This memo collects calculated longitudinal speed of sound and transverse speed of sound for 12 crystals that contain gallium. The calculations were run with PET-OMAD-S in UPET. No calculation was needed for the mean atomic mass, since it follows from the formula.

```json
[
  {"crystal": "Sc7GaN8", "structure": "P-6m2", "longitudinal speed of sound (km/s)": 8.13, "transverse speed of sound (km/s)": 4.32, "mean atomic mass (u)": 31},
  {"crystal": "GaN", "structure": "wurtzite", "longitudinal speed of sound (km/s)": 7.22, "transverse speed of sound (km/s)": 4.09, "mean atomic mass (u)": 42},
  {"crystal": "GaMo6As", "structure": "Pm-3", "longitudinal speed of sound (km/s)": 6.30, "transverse speed of sound (km/s)": 3.50, "mean atomic mass (u)": 90},
  {"crystal": "LiGaSi", "structure": "half-Heusler", "longitudinal speed of sound (km/s)": 5.79, "transverse speed of sound (km/s)": 3.46, "mean atomic mass (u)": 35},
  {"crystal": "Al6Ga4In2As3P9", "structure": "P1", "longitudinal speed of sound (km/s)": 5.77, "transverse speed of sound (km/s)": 3.19, "mean atomic mass (u)": 49},
  {"crystal": "Al5GaIn6As2P10", "structure": "P1", "longitudinal speed of sound (km/s)": 5.34, "transverse speed of sound (km/s)": 2.89, "mean atomic mass (u)": 56},
  {"crystal": "Ga2IrRu", "structure": "Heusler", "longitudinal speed of sound (km/s)": 5.05, "transverse speed of sound (km/s)": 2.64, "mean atomic mass (u)": 108},
  {"crystal": "CaAl2GaAs", "structure": "P3m1", "longitudinal speed of sound (km/s)": 4.81, "transverse speed of sound (km/s)": 2.54, "mean atomic mass (u)": 48},
  {"crystal": "GaCdPd10As2", "structure": "Pmmm", "longitudinal speed of sound (km/s)": 4.76, "transverse speed of sound (km/s)": 2.35, "mean atomic mass (u)": 100},
  {"crystal": "SrGa2Pt3", "structure": "P6/mmm", "longitudinal speed of sound (km/s)": 4.19, "transverse speed of sound (km/s)": 2.27, "mean atomic mass (u)": 135},
  {"crystal": "Al2Ga5In3Sb10", "structure": "Pm", "longitudinal speed of sound (km/s)": 3.83, "transverse speed of sound (km/s)": 2.12, "mean atomic mass (u)": 98},
  {"crystal": "AlGaAg2S4", "structure": "I-4", "longitudinal speed of sound (km/s)": 4.67, "transverse speed of sound (km/s)": 2.10, "mean atomic mass (u)": 55}
]
```

The transverse speed of sound and the longitudinal speed of sound mostly move in the same direction. A crystal with a higher transverse speed of sound usually also has a higher longitudinal speed of sound. One exception: SrGa2Pt3 has a higher transverse speed of sound than AlGaAg2S4 (2.27 km/s against 2.10 km/s), while the longitudinal speed of sound of SrGa2Pt3 is lower (4.19 km/s against 4.67 km/s). Averaged over the 5 crystals that contain aluminium, the transverse speed of sound is 2.57 km/s, compared with 3.23 km/s for the rest.